For 6 crystals of space group P-1 that contain phosphorus I computed volume per atom, lattice parameter b and lattice parameter c at the r2SCAN level in the unnamed plane-wave code. The table gives the values.

| crystal | volume per atom (Å³) | b (Å) | c (Å) |
|---|---|---|---|
| Na4Ag5P3 | 32.27 | 7.16 | 8.4300 |
| Al3GaAs2P2 | 22.25 | 7.88 | 8.0314 |
| AlGa3As2P2 | 21.87 | 7.86 | 7.9581 |
| RuP4 | 15.61 | 7.17 | 7.5473 |
| RuP3 | 15.30 | 5.95 | 8.1172 |
| Ga3PN2 | 14.32 | 5.86 | 6.0811 |

The lattice parameter b and the volume per atom tend to rise together: a larger lattice parameter b usually comes with a larger volume per atom. AlGa3As2P2 and Na4Ag5P3 are an exception. AlGa3As2P2 has the larger lattice parameter b (7.86 Å against 7.16 Å). Yet its volume per atom is smaller, at 21.87 Å³ against 32.27 Å³. The largest lattice parameter b in the table belongs to Al3GaAs2P2 (7.88 Å), the smallest to Ga3PN2 (5.86 Å).